## Calculated densities of states near the Fermi level for crystals of space group Cmmm

For 11 crystals of space group Cmmm, we calculated the densities of states near the Fermi level with PBE in SIESTA, and the results are collected below. The crystal structures were relaxed beforehand with PBEsol. No calculation is needed for the mean atomic mass, which is fixed by the chemical formula.

```
crystal   mean atomic mass (u)  DOS within 0.2 eV of the Fermi level (states/eV per atom)
RuWO4                     58.2                                                       0.46
Zr3HfN4                   63.5                                                       0.32
GaIn3Se4                  91.3                                                       0.38
PtRhO4                    60.3                                                       0.65
TiAl2                     33.9                                                       0.43
NbNF                      42.0                                                       0.51
Hf2W                     180.3                                                       1.31
NbMo                      94.4                                                       0.61
La3Ge7                    92.5                                                       0.48
Ti3MoN4                   36.9                                                       0.42
VFeO4                     28.5                                                       0.67
```

Knowing the density of states near the Fermi level of a crystal in this table tells one little about its mean atomic mass. The density of states near the Fermi level ranges from 0.32 states/eV per atom for Zr3HfN4 up to 1.31 states/eV per atom for Hf2W.